## Minimum direct gap and effective hole mass for crystals that contain selenium

For 13 crystals that contain selenium, the minimum direct gap and effective hole mass were calculated with GLLB-SC in GPAW. The values are given below. Prior to these calculations, all structures had been relaxed with PBE+D3(BJ).

\begin{tabular}{lrrr}
\hline
crystal & structure & minimum direct gap (eV) & hole mass (mₑ) \\
\hline
W4Te3Se5 & P3m1 & 1.175 & 1.135 \\
WMoSe4 & Pmma & 1.440 & 0.965 \\
W4Se3S5 & P3m1 & 1.503 & 0.959 \\
W2Se3S & P2/m & 1.532 & 0.826 \\
WSeS & P-6m2 & 0.486 & 0.730 \\
W2SeS3 & Cm & 1.914 & 0.690 \\
ZnSnSe2 & R3m & 1.163 & 0.412 \\
ZrSeS & P3m1 & 2.076 & 0.385 \\
PtSn2Se4S2 & Cm & 1.211 & 0.384 \\
Al4Te2SeS & P3m1 & 2.691 & 0.382 \\
Zr2SeS3 & P3m1 & 1.921 & 0.372 \\
Ga2TeSe & Cm & 1.300 & 0.349 \\
In2SeS & P-6m2 & 1.214 & 0.266 \\
\hline
\end{tabular}

In this set, the minimum direct gap and the effective hole mass appear unrelated. Split by whether they contain tungsten, the crystals give mean effective hole masses of 0.884 mₑ (6 crystals) and 0.364 mₑ (the rest). The effective hole mass ranges from 0.266 mₑ for In2SeS to 1.135 mₑ for W4Te3Se5.